For 12 point defects in crystals that contain carbon I calculated the distance to the site's neighbours and change in volume per atom with CHGNet 0.3.0, running the calculations in the chgnet package. The results are in the table that follows.

| crystal | crystal structure | defect | mean distance to neighbours (Å) | change in volume (%) |
|---|---|---|---|---|
| HfNbCN | P4/mmm | 12.5% P | 2.47 | 3.0 |
| TiTaC2 | R-3m | 7.14% S | 2.42 | 2.8 |
| ZrVCN | P3m1 | 25% P | 2.39 | 6.5 |
| Si4GeSnC2 | Pm | Bi-doped, cell of 32 atoms | 2.37 | 2.5 |
| HfSiC2 | P3m1 | 5.56% P | 2.35 | 3.3 |
| Al4CO4 | Cmc2_1 | 3.12% S | 2.27 | 0.6 |
| LuNi2B2C | I4/mmm | 10% Al | 2.23 | 1.6 |
| WC | WC type | 25% Mo | 2.22 | -0.5 |
| Nb2InC | P6_3/mmc | Mo-doped, cell of 32 atoms | 2.18 | -0.7 |
| Hf2CN4 | P-3m1 | Sn-doped, cell of 28 atoms | 2.13 | 1.3 |
| SiC | R3m | 6.67% Al | 1.99 | 0.7 |
| Fe8CN | Fm-3m | 6.25% Ni | 1.88 | -0.9 |

Crystals with a larger change in volume per atom mostly have a larger distance to the site's neighbours as well. The tendency does not hold for ZrVCN with 25% P and HfNbCN with 12.5% P. The change in volume per atom of ZrVCN with 25% P is 6.5 % and that of HfNbCN with 12.5% P is 3.0 %, but the distance to the site's neighbours of ZrVCN with 25% P, 2.39 Å, is smaller than the 2.47 Å of HfNbCN with 12.5% P.

A further exception is HfSiC2 with 5.56% P. Its change in volume per atom is larger than that of TiTaC2 with 7.14% S (3.3 % against 2.8 %), yet its distance to the site's neighbours is smaller (2.35 Å against 2.42 Å). I find the largest change in volume per atom for ZrVCN with 25% P, 6.5 %, and the smallest for Fe8CN with 6.25% Ni, -0.9 %.